We ran PET-OMat-S calculations in UPET on 14 crystals that contain phosphorus and collected their Poisson's ratio, bulk modulus and estimated Vickers hardness in the table below.

| crystal | structure | Poisson's ratio | bulk modulus (GPa) | estimated Vickers hardness (GPa) |
|---|---|---|---|---|
| B3P2N | Cmc2_1 | 0.1403 | 198.42 | 28.36 |
| AlGaPN | Pmn2_1 | 0.2565 | 104.08 | 9.14 |
| Al4P3N | P-43m | 0.2672 | 98.88 | 8.23 |
| Al6GaBP8 | P1 | 0.2446 | 86.28 | 8.02 |
| GaBSbP | I2_12_12_1 | 0.2435 | 84.88 | 7.93 |
| AlGa4AsP4 | Imm2 | 0.2370 | 73.46 | 7.07 |
| AlP | wurtzite | 0.2649 | 83.11 | 7.00 |
| Al2AsP | P3m1 | 0.2560 | 74.09 | 6.52 |
| Ga2In2AsP3 | Amm2 | 0.2595 | 61.31 | 5.30 |
| GaIn2P3 | P3m1 | 0.2668 | 62.24 | 5.20 |
| Al2In2SbAsP2 | Pmm2 | 0.2717 | 57.48 | 4.70 |
| In3AsP2 | C222_1 | 0.2673 | 54.00 | 4.49 |
| Ga3In3SbAs4P | Pm | 0.2660 | 52.02 | 4.36 |
| In4SbAsP2 | Pmm2 | 0.2738 | 48.17 | 3.87 |

- The highest Poisson's ratio belongs to In4SbAsP2, with 0.2738, and the lowest Poisson's ratio to B3P2N, with 0.1403.
- Where the Poisson's ratio is higher, the estimated Vickers hardness is usually lower.
- Take Al4P3N (Poisson's ratio 0.2672, estimated Vickers hardness 8.23 GPa) and Al2AsP (Poisson's ratio 0.2560, estimated Vickers hardness 6.52 GPa). The first has the higher Poisson's ratio, but its estimated Vickers hardness is higher, which goes against the trend.
- AlGaPN and AlGa4AsP4 are another exception: AlGaPN has the higher Poisson's ratio (0.2565 against 0.2370), yet its estimated Vickers hardness is higher (9.14 GPa against 7.07 GPa).
- If we take only the 3 crystals that contain boron, the Poisson's ratio averages 0.2095. Over the remaining crystals it averages 0.2624.